For 11 point defects in crystals that contain manganese, change in volume per atom and distance to the site's neighbours were calculated with PBEsol in VASP, and the table gives the results.

| crystal | crystal structure | defect | change in volume (%) | mean distance to neighbours (Å) |
|---|---|---|---|---|
| MnO | R-3m | Bi-doped, −3.6% biaxial strain in the (0001) plane, cell of 28 atoms | 4.024 | 2.3489 |
| MnB2 | P6/mmm | Mo-doped, cell of 24 atoms | 2.727 | 2.3070 |
| TiMn2 | P6_3/mmc | 25% Hf | 2.719 | 2.8184 |
| Mn3Sn | P6_3/mmc | 25% Pb | 1.310 | 2.7298 |
| Ba2MnMoO6 | Fm-3m | 4.17% N | 1.047 | 1.8689 |
| NbMnO4 | Cmmm | W-doped, cell of 36 atoms | -0.163 | 1.9390 |
| MnS | rock salt | 25% Cr | -0.291 | 2.4727 |
| Mn3Ge | P6_3/mmc | 25% Ga | -0.352 | 2.5474 |
| MnZn | CsCl type | 6.25% Ni | -0.793 | 2.5023 |
| NaMnCl3 | R-3 | Al-doped, cell of 30 atoms | -0.984 | 2.3709 |
| MgMn2O4 | I4_1/a | 6.25% N | -1.004 | 1.9093 |

Change in volume per atom and distance to the site's neighbours show no clear relation in this table. For Mo-doped MnB2 and TiMn2 with 25% Hf the changes in volume per atom are nearly equal, 2.727 % and 2.719 %, while the distances to the site's neighbours differ clearly, 2.3070 Å and 2.8184 Å.